For 10 films with (110) faces, the table lists the electron affinity, minimum direct gap and ionisation energy as computed with vdW-DF-cx. I ran all calculations in SIESTA 5.4.2. All structures were relaxed with PBE prior to the calculations reported here.

| crystal | crystal structure | film | electron affinity (eV) | minimum direct gap (eV) | ionisation energy (eV) |
|---|---|---|---|---|---|
| Na2HgO2(110) | I4/mmm | 4.9 Å | 2.4 | 2.070 | 4.5 |
| AgPS3(110) | C2/m | 17.0 Å | 4.1 | 1.625 | 5.6 |
| Al2O3(110) | C2/m | 11.4 Å | 3.4 | 3.242 | 6.6 |
| HfGeTe4(110) | Cmc2_1 | 7.7 Å | 4.3 | 0.470 | 4.8 |
| Li2Te(110) | antifluorite | 11.5 Å | 2.1 | 3.065 | 5.1 |
| BP(110) | – | 10 Å, P at the surface | 5.0 | 1.504 | 5.5 |
| Y2Si2O7(110) | C2/m | 5.4 Å | 2.2 | 3.790 | 6.0 |
| B3P2N(110) | – | 10 Å, N at the surface | 4.3 | 0.727 | 5.0 |
| SiGeO4(110) | C222_1 | 5.1 Å | 4.2 | 4.282 | 8.5 |
| B3AsP2(110) | – | 10 Å, As at the surface | 4.7 | 1.717 | 5.3 |

I observe a tendency for the ionisation energy to increase along with the minimum direct gap, with some exceptions. An exception is found for Na2HgO2(110) and BP(110): the minimum direct gap of Na2HgO2(110) is larger (2.070 eV against 1.504 eV), yet its ionisation energy is lower (4.5 eV against 5.5 eV). SiGeO4(110) shows the largest minimum direct gap in the table, 4.282 eV, while HfGeTe4(110) shows the smallest, 0.470 eV.